Data set: lattice parameter a, elastic constant C11 and bulk modulus of crystals of space group P-4m2 that contain carbon

The table below gives calculated lattice parameter a, elastic constant C11 and bulk modulus for 9 crystals of space group P-4m2 that contain carbon, obtained with PET-OMAD-S as implemented in UPET.

| crystal | a (Å) | C11 (GPa) | bulk modulus (GPa) |
|---|---|---|---|
| SiPb2C | 4.0093 | 104.3 | 62.1 |
| GePb4C3 | 3.8432 | 111.7 | 69.4 |
| ScZnInC2 | 3.7771 | 172.9 | 96.9 |
| SnPbC2 | 3.6391 | 213.4 | 112.6 |
| Si7C | 3.6357 | 189.2 | 105.0 |
| SiGe2C | 3.5459 | 187.3 | 110.5 |
| TiSiC2 | 3.1849 | 346.8 | 184.0 |
| GeSiC2 | 3.1555 | 432.1 | 195.3 |
| VSi5C6 | 3.0865 | 427.1 | 209.8 |

Across the set, elastic constant C11 ranges from 104.3 GPa for SiPb2C to 432.1 GPa for GeSiC2. Crystals with a higher bulk modulus generally also have a higher elastic constant C11, although the pattern is not without exceptions.

SiGe2C and Si7C go against this tendency. The bulk modulus of SiGe2C is higher (110.5 GPa compared with 105.0 GPa), but its elastic constant C11, at 187.3 GPa, is lower than the 189.2 GPa of Si7C. Splitting the table, the 3 crystals that contain lead average 143.1 GPa in elastic constant C11, and the remainder 292.6 GPa.